The table lists the electron affinity and minimum direct gap of 8 films that contain tin, all calculated with PBEsol in the unnamed code.

| crystal | crystal structure | film | electron affinity (eV) | minimum direct gap (eV) |
|---|---|---|---|---|
| BeSnP2(110) | – | 10 Å, P at the surface | 4.9 | 0.703 |
| Hg5Ge3Sn2S5(11-20) | – | 9 Å, Sn at the surface | 4.0 | 0.958 |
| CaSnO3(10-11) | R-3 | 13.6 Å | 3.0 | 2.198 |
| GeSn3C2(11-20) | P3m1 | 3.8 Å | 4.2 | 0.729 |
| Ba2Sn3O8(110) | C2/m | 17.1 Å | 3.0 | 2.101 |
| Si2GeSn(11-20) | P3m1 | 4.0 Å, H-capped | 2.9 | 2.652 |
| Sn3Te2Se(10-10) | P-3m1 | 7.6 Å | 4.4 | 0.555 |
| GeSn(11-20) | P3m1 | 8.6 Å, H-capped | 3.9 | 0.515 |

The minimum direct gap and the electron affinity mostly move in opposite directions in this table. BeSnP2(110) and GeSn(11-20) break the tendency. The minimum direct gap is larger for BeSnP2(110) (0.703 eV, against 0.515 eV), while the electron affinity is larger for BeSnP2(110) (4.9 eV, against 3.9 eV). Of all entries, Si2GeSn(11-20) shows the largest minimum direct gap (2.652 eV), while GeSn(11-20) shows the smallest minimum direct gap (0.515 eV).